**Table of band gap and effective hole mass for crystals of three elements**

For 10 crystals of three elements, the band gap and effective hole mass were calculated with revPBE using GPAW, and the results are given below. Prior to these calculations, all structures were relaxed with PBE. No calculation is required for the mean atomic mass, which is fixed by the formula.

```
crystal          band gap (eV)  mean atomic mass (u)  hole mass (mₑ)
Ga2In3P5 (Imm2)           0.80                 63.88           0.163
LiMgP (Pnma)              0.66                 20.74           0.339
Al2In3P5 (Imm2)           1.27                 55.33           0.423
Mn2SO4 (P2/c)             0.52                 29.42           0.561
Mg2SO4 (P2/c)             1.34                 20.67           0.589
Si3GeC4 (P3m1)            1.19                 25.62           0.614
BiSbSe3 (Cc)              0.74                113.53           0.691
Zr3Si3N8 (R3)             2.47                 33.57           1.990
MgSiO3 (Ibam)             4.51                 20.08           2.289
BePdF6 (R-3)              1.53                 28.68           3.170
```

- Crystals with a larger band gap tend to have a larger effective hole mass as well.
- An exception to this tendency is Ga2In3P5: its band gap is larger than that of Mn2SO4 (0.80 eV against 0.52 eV), yet its effective hole mass is smaller (0.163 mₑ against 0.561 mₑ).
- At the upper end of the range of effective hole mass lies BePdF6 with 3.170 mₑ. At the lower end lies Ga2In3P5 with 0.163 mₑ.